### Calculated mean nearest-neighbour distance and surface energy of films with (110) faces

Below are the mean nearest-neighbour distance and surface energy of 11 films with (110) faces, all calculated in LAMMPS at the EAM level.

```
crystal,crystal structure,film,mean nearest-neighbour distance (Å),surface energy (J/m²)
Ag(110),fcc,17.6 Å,2.855,1.0
Al(110),fcc,9.9 Å,2.817,1.0
AuPt(110),P4/mmm,11.9 Å,2.788,0.8
CuAu(110),P4/mmm,12.1 Å,2.647,1.4
CoNiPd2(110),Pmmm,6.4 Å,2.592,1.6
CoCuAuPt(110),Pmm2,6.7 Å,2.574,1.7
NiPt(110),P4/mmm,9.6 Å,2.569,2.5
CuPd(110),CsCl type,6.4 Å,2.564,1.6
Cu(110),fcc,8.9 Å,2.512,1.5
FeCo4(110),I4/mmm,3.5 Å,2.482,2.0
Fe4Ni3(110),C2/m,3.9 Å,2.393,1.8
```

The mean nearest-neighbour distance ranges from 2.393 Å for Fe4Ni3(110) to 2.855 Å for Ag(110). Broadly, surface energy and mean nearest-neighbour distance run opposite, so a higher surface energy usually means a smaller mean nearest-neighbour distance. The trend fails for CoCuAuPt(110) against Cu(110). With the higher surface energy (1.7 J/m² against 1.5 J/m²), CoCuAuPt(110) has the larger mean nearest-neighbour distance (2.574 Å against 2.512 Å). NiPt(110) is another exception: its surface energy is higher than that of Fe4Ni3(110) (2.5 J/m² against 1.8 J/m²), yet its mean nearest-neighbour distance of 2.569 Å is larger than the 2.393 Å of Fe4Ni3(110).